## Calculated surface energy, work function, mean nearest-neighbour distance and density of states near the Fermi level for films that contain vanadium

The table lists the surface energy, work function, mean nearest-neighbour distance and density of states near the Fermi level of 6 films that contain vanadium, calculated with PBEsol in the unnamed plane-wave code.

```
crystal	crystal structure	film	surface energy (J/m²)	work function (eV)	mean nearest-neighbour distance (Å)	DOS within 0.2 eV of the Fermi level (states/eV per atom)
VMoC(100)	I-4m2	8.3 Å	2.479	4.357	2.0046	0.9
VCoSi(010)	Pnma	7.0 Å	3.337	4.794	2.2797	1.3
V2O3(0001)	R-3c	4.7 Å	1.891	3.247	1.8128	0.8
VMoN2(11-20)	P-6m2	4.2 Å	2.813	4.014	1.9892	0.6
VInO3(001)	Pnma	10.4 Å	0.914	3.929	1.9584	0.4
VGe2(11-20)	P6_222	6.3 Å	1.552	4.228	2.5239	0.6
```

The mean nearest-neighbour distance ranges from 1.8128 Å for V2O3(0001) to 2.5239 Å for VGe2(11-20). Compared pair by pair, the crystal whose work function is larger usually has the larger mean nearest-neighbour distance too. VMoC(100) and VGe2(11-20) go against this tendency. VMoC(100) has the larger work function (4.357 eV against 4.228 eV), yet its mean nearest-neighbour distance is smaller: 2.0046 Å against 2.5239 Å.